## Work function and density of states near the Fermi level across single layers

Here are 9 single layers with their work function and density of states near the Fermi level. These values come from LDA calculations run in PySCF. The crystal structures were relaxed beforehand with r2SCAN+D3(BJ), not with the method used for these values.

```
crystal  work function (eV)  DOS within 0.2 eV of the Fermi level (states/eV per atom)
WMoTe4                 4.67                                                      0.165
CuSe                   5.68                                                      0.682
NbSe2                  5.76                                                      0.905
HfTe2                  4.87                                                      0.232
TaS2                   5.19                                                      0.472
NbMoS4                 6.25                                                      0.485
NbWS4                  6.17                                                      0.447
CuTe                   4.69                                                      0.345
WTe2                   4.64                                                      0.158
```

The highest density of states near the Fermi level in the table belongs to NbSe2 (0.905 states/eV per atom). The lowest belongs to WTe2 (0.158 states/eV per atom). Work function and density of states near the Fermi level broadly move in the same direction in this set: a larger work function tends to come with a higher density of states near the Fermi level. For NbMoS4 and NbSe2, the work function is 6.25 eV and 5.76 eV, and the density of states near the Fermi level is 0.485 states/eV per atom and 0.905 states/eV per atom. Here the crystal with the larger work function has the lower density of states near the Fermi level, against the tendency. The mean density of states near the Fermi level is 0.225 states/eV per atom for the 4 crystals that contain tellurium and 0.598 states/eV per atom for all the others.